**Results for crystals that contain chromium: maximum atomic spin moment and formation energy**

The table below lists the maximum atomic spin moment and formation energy of 9 crystals that contain chromium. All values were calculated with PBE+U in VASP 6.6.1.

```
crystal              max. spin moment of an atom (μB)  formation energy (eV/atom)
Y2CrSbO7 (Imma)                                  2.96                      −3.053
CrCuF5 (Pnma)                                    2.96                      −2.472
Rb2V2CrO7 (P-42_1m)                              3.64                      −2.359
Na2Cr2B2O7 (P2_1/m)                              2.96                      −2.358
CrSeO3F (P2_1/c)                                 2.93                      −1.966
LiCr2BiO6 (Cmm2)                                 2.14                      −1.906
CrAgGe2O6 (C2/c)                                 2.94                      −1.868
Cr3Te2O10 (P-1)                                  2.88                      −1.764
Cr2Ag4O5 (Fddd)                                  2.89                      −1.028
```

The formation energy mostly runs against the maximum atomic spin moment, so that a larger maximum atomic spin moment tends to come with a lower formation energy. Y2CrSbO7 and Rb2V2CrO7 are one counterexample. The maximum atomic spin moment of Rb2V2CrO7 (3.64 μB) is larger than that of Y2CrSbO7 (2.96 μB), but the formation energy of Rb2V2CrO7 (−2.359 eV/atom) is higher than that of Y2CrSbO7 (−3.053 eV/atom).

Compare CrSeO3F and Cr2Ag4O5: the maximum atomic spin moment is nearly equal (2.93 μB and 2.89 μB), yet the formation energy differs clearly (−1.966 eV/atom and −1.028 eV/atom). At 3.64 μB, the maximum atomic spin moment of Rb2V2CrO7 is the largest in this set, while LiCr2BiO6 has the smallest maximum atomic spin moment, 2.14 μB.